The calculations used PBEsol as implemented in VASP. They were carried out for 20 crystals of the Cu3Au type. The table gives the resulting elastic constant C44 and mean nearest-neighbour distance.

| crystal | C44 (GPa) | mean nearest-neighbour distance (Å) |
|---|---|---|
| CoNi3 | 153.0 | 2.449 |
| GaFe3 | 134.7 | 2.544 |
| MnZn3 | 81.7 | 2.642 |
| LiPt3 | 125.8 | 2.706 |
| AuRh3 | 126.9 | 2.727 |
| VPt3 | 155.2 | 2.735 |
| TiPt3 | 157.1 | 2.756 |
| PdMo3 | 166.6 | 2.769 |
| Li3Au | 24.1 | 2.773 |
| InPd3 | 77.3 | 2.808 |
| LuPd3 | 89.4 | 2.833 |
| VAu3 | 42.5 | 2.862 |
| ScGa3 | 41.9 | 2.863 |
| NaZn3 | 23.3 | 2.884 |
| LaPd3 | 58.7 | 2.935 |
| MgZr3 | 56.6 | 3.126 |
| LiIn3 | 12.4 | 3.167 |
| CaTl3 | 20.8 | 3.370 |
| MgPb3 | 17.0 | 3.406 |
| BaIn3 | 26.8 | 3.473 |

The largest mean nearest-neighbour distance in the table belongs to BaIn3, with 3.473 Å. The smallest belongs to CoNi3, with 2.449 Å. The mean nearest-neighbour distance and the elastic constant C44 tend to move in opposite directions. This holds for most entries. An exception appears with PdMo3 and MnZn3. With 2.769 Å, PdMo3 has the larger mean nearest-neighbour distance, while MnZn3 has 2.642 Å. The elastic constant C44 of PdMo3, 166.6 GPa, is higher than the 81.7 GPa of MnZn3. A similar mean nearest-neighbour distance does not imply a similar elastic constant C44. PdMo3 has 2.769 Å and InPd3 has 2.808 Å. The elastic constants C44 are 166.6 GPa and 77.3 GPa.